The following table contains calculated values of the formation energy and volume per atom for 18 crystals that contain magnesium. The calculations were performed in MACE 0.3.16 with MACE-MPA-0.

| crystal | formation energy (eV/atom) | volume per atom (Å³) |
|---|---|---|
| Mg5Zn2O7 (R-3m) | -2.434 | 9.80 |
| Mg2CdO3 (R3) | -2.197 | 13.68 |
| CaMgSO (R3m) | -2.182 | 15.93 |
| MgGaInO4 (R3m) | -2.153 | 12.08 |
| Mg2ZnCdO4 (C2/m) | -1.989 | 10.92 |
| MgZn2O3 (P-3m1) | -1.899 | 10.00 |
| Mg2Zn3CdO6 (Pm) | -1.818 | 10.58 |
| MgZn8CdO10 (P3m1) | -1.635 | 12.79 |
| MgZn2S3 (Imm2) | -1.010 | 21.16 |
| MgZn3S4 (P-43m) | -0.960 | 20.91 |
| MgZnAl4Se8 (F-43m) | -0.886 | 22.09 |
| Mg2Zn3Te5 (R3m) | -0.650 | 31.70 |
| MgSn3S4 (R-3m) | -0.615 | 23.40 |
| BaMgGe (P4/nmm) | -0.537 | 29.24 |
| MgAg2GeSe4 (Aem2) | -0.394 | 27.19 |
| Mg14GaSb (P-6m2) | -0.045 | 22.47 |
| TmMg3 (Cu3Au type) | -0.036 | 24.91 |
| MgNb2 (P6_3/mmc) | 0.340 | 18.35 |

The data indicate that formation energy and volume per atom tend to increase together. A higher formation energy is mostly accompanied by a larger volume per atom. This does not hold for MgNb2 and Mg2Zn3Te5. The formation energy is 0.340 eV/atom for MgNb2 and -0.650 eV/atom for Mg2Zn3Te5, whereas the volume per atom is 18.35 Å³ for MgNb2 and 31.70 Å³ for Mg2Zn3Te5, so that the volume per atom of MgNb2 is smaller. At 0.340 eV/atom, the formation energy of MgNb2 is the highest in this set. That of Mg5Zn2O7, at -2.434 eV/atom, is the lowest.